## Results for point defects in crystals that contain oxygen: gap between filled and empty levels, maximum shift of a host atom and outward shift of the neighbours

This table contains 9 point defects in crystals that contain oxygen together with their gap between filled and empty levels, maximum shift of a host atom and outward shift of the neighbours. None of the values were taken from elsewhere, since I calculated all of them with PBEsol in VASP 6.6.1.

```
crystal,crystal structure,defect,gap between filled and empty levels (eV),max. shift of a host atom (Å),mean outward shift of neighbours (Å)
YScO3,C2/m,"Sc vacancy, cell of 29 atoms",0.29,0.99,0.3
ZrTiO4,I4_1/a,"Zr vacancy, cell of 23 atoms",0.00,0.40,0.2
ZrWBi2O8,C2,"Bi vacancy (site 2 of 2), cell of 23 atoms",0.00,0.58,0.2
NbInO4,P2/c,"In vacancy, cell of 23 atoms",0.05,0.25,0.1
Zn2GeO4,I-42d,"Ge vacancy, cell of 27 atoms",0.11,0.33,0.1
InCuO2,R-3m,"In-on-Cu antisite, cell of 28 atoms",0.17,0.26,0.1
WMoO6,P2_1,"Mo-on-W antisite (site 2 of 2), cell of 32 atoms",1.46,0.08,0.0
SiGe3O8,C2/m,"Si-on-Ge antisite (site 2 of 2), cell of 36 atoms",2.26,0.09,-0.1
CaSiO3,P-1,"O vacancy (site 4 of 9), cell of 29 atoms",3.22,0.16,-0.1
```

Crystals with a larger outward shift of the neighbours mostly have a smaller gap between filled and empty levels, though this is a tendency and not a strict rule. For the Sc vacancy in YScO3 and the In vacancy in NbInO4, the relation is reversed. The outward shift of the neighbours of the Sc vacancy in YScO3 is larger (0.3 Å against 0.1 Å), but its gap between filled and empty levels is larger (0.29 eV against 0.05 eV).